Calculated density of states near the Fermi level and substitution energy for point defects in crystals that contain copper

The table lists the density of states near the Fermi level and substitution energy of 11 point defects in crystals that contain copper, calculated with r2SCAN in GPAW.

| crystal | crystal structure | defect | DOS within 0.4 eV of the Fermi level (states/eV per atom) | substitution energy (eV) |
|---|---|---|---|---|
| Li2CuP | P6_3/mmc | Pb-doped, cell of 32 atoms | 0.11 | 3.127 |
| AlCuPt2 | P4/mmm | Ge-doped, cell of 32 atoms | 0.20 | 1.751 |
| Al3Cu2 | P-3m1 | Au-doped, cell of 30 atoms | 0.23 | -0.230 |
| CaCuP | P6_3/mmc | Hg-doped, cell of 24 atoms | 0.27 | 1.675 |
| Al2CuPt | P4mm | Au-doped, cell of 32 atoms | 0.30 | 1.097 |
| Al2Cu | I4/mcm | Li-doped, cell of 24 atoms | 0.32 | 0.711 |
| MgCuSi | P-62m | Sn-doped, cell of 27 atoms | 0.37 | 0.163 |
| Al5Cu | P-3m1 | Au-doped, cell of 24 atoms | 0.38 | -0.365 |
| Cu3SbS4 | I-42m | Ti-doped, cell of 32 atoms | 0.39 | -3.565 |
| BaCu2As2 | I4/mmm | Sn-doped, cell of 25 atoms | 0.40 | 0.678 |
| TiAlCu2 | Heusler | Zr-doped, cell of 32 atoms | 0.41 | -0.127 |

As a rule, a higher substitution energy goes with a lower density of states near the Fermi level, though not in every case. The tendency does not hold for Li-doped Al2Cu and Au-doped Al3Cu2. The substitution energy of Li-doped Al2Cu, 0.711 eV, is higher than that of Au-doped Al3Cu2, -0.230 eV, but its density of states near the Fermi level, 0.32 states/eV per atom, is higher than the 0.23 states/eV per atom of Au-doped Al3Cu2. Likewise, Sn-doped BaCu2As2 has a higher substitution energy than Au-doped Al5Cu (0.678 eV versus -0.365 eV), while the density of states near the Fermi level of Sn-doped BaCu2As2 is higher (0.40 states/eV per atom versus 0.38 states/eV per atom). The density of states near the Fermi level is highest for Zr-doped TiAlCu2 (0.41 states/eV per atom) and lowest for Pb-doped Li2CuP (0.11 states/eV per atom).

Here the defects are neutral. In computing their energies, atoms are taken from or returned to the pure elements.